Density, maximum atomic spin moment and band gap, computed for crystals of space group P4/nmm that contain oxygen

Here are 8 crystals of space group P4/nmm that contain oxygen, and for each one we've got the density, maximum atomic spin moment and band gap, computed with r2SCAN using the unnamed plane-wave code.

\begin{tabular}{lrrr}
\hline
crystal & density (g/cm³) & max. spin moment of an atom (μB) & band gap (eV) \\
\hline
CrWPO & 7.212 & 2.739 & 0.00 \\
LaMnSbO & 6.355 & 4.072 & 0.73 \\
LaMnPO & 5.488 & 3.723 & 0.97 \\
LaMnAsO & 6.147 & 3.907 & 1.02 \\
CrWAsO & 7.796 & 2.828 & 0.00 \\
SmClO & 6.282 & 4.929 & 0.17 \\
LaMnBiO & 7.715 & 4.173 & 0.65 \\
CrWSbO & 7.999 & 2.890 & 0.00 \\
\hline
\end{tabular}

The highest density in the table belongs to CrWSbO, at 7.999 g/cm³, and the lowest to LaMnPO, at 5.488 g/cm³. Band gap and density mostly pull in opposite directions in this table. One exception is LaMnSbO against SmClO: LaMnSbO has the larger band gap (0.73 eV versus 0.17 eV), but its density is higher, 6.355 g/cm³ versus 6.282 g/cm³. Of the crystals listed, 3 contain chromium. Their density averages 7.669 g/cm³, against 6.397 g/cm³ for the remaining ones. In the series LaMnPO 5.488 g/cm³, LaMnAsO 6.147 g/cm³, LaMnSbO 6.355 g/cm³, LaMnBiO 7.715 g/cm³, one element moves down its group, and density increases every time.